### Calculated values of band gap on the k-point mesh, formation energy and maximum atomic spin moment, crystals that contain iron

For 8 crystals that contain iron, the band gap on the k-point mesh, formation energy and maximum atomic spin moment were calculated with PBE+U in VASP. The results are given below. Zero stands for any gap under 0.1 eV.

| crystal | structure | gap on the k-point mesh (eV) | formation energy (eV/atom) | max. spin moment of an atom (μB) |
|---|---|---|---|---|
| GdGa8Fe4 | I4/mmm | 0.00 | -0.27 | 7.0 |
| GdFe2SiC | Cmcm | 0.00 | -0.48 | 6.9 |
| EuIn6Fe6 | Immm | 0.00 | 0.04 | 6.8 |
| TlFeNiO4 | Pnma | 0.35 | -1.24 | 4.3 |
| Rb3FePdO4 | Cmcm | 0.69 | -1.39 | 4.2 |
| Cs2FeAg3O4 | Ibam | 0.42 | -0.94 | 4.1 |
| LuMn6FeO12 | C2/m | 0.00 | -2.15 | 4.0 |
| Ta2Fe4O9 | P1 | 2.95 | -2.39 | 3.8 |

At 7.0 μB, the maximum atomic spin moment of GdGa8Fe4 is the largest in the set. The maximum atomic spin moment of Ta2Fe4O9, 3.8 μB, is the smallest. There is a positive tendency: where the maximum atomic spin moment is larger, the formation energy is usually higher. GdGa8Fe4 is an exception to this: its maximum atomic spin moment is larger than that of EuIn6Fe6 (7.0 μB against 6.8 μB), yet its formation energy is lower (-0.27 eV/atom against 0.04 eV/atom). The calculations say nothing about whether all of these crystals can be made, and some of them exist only on paper.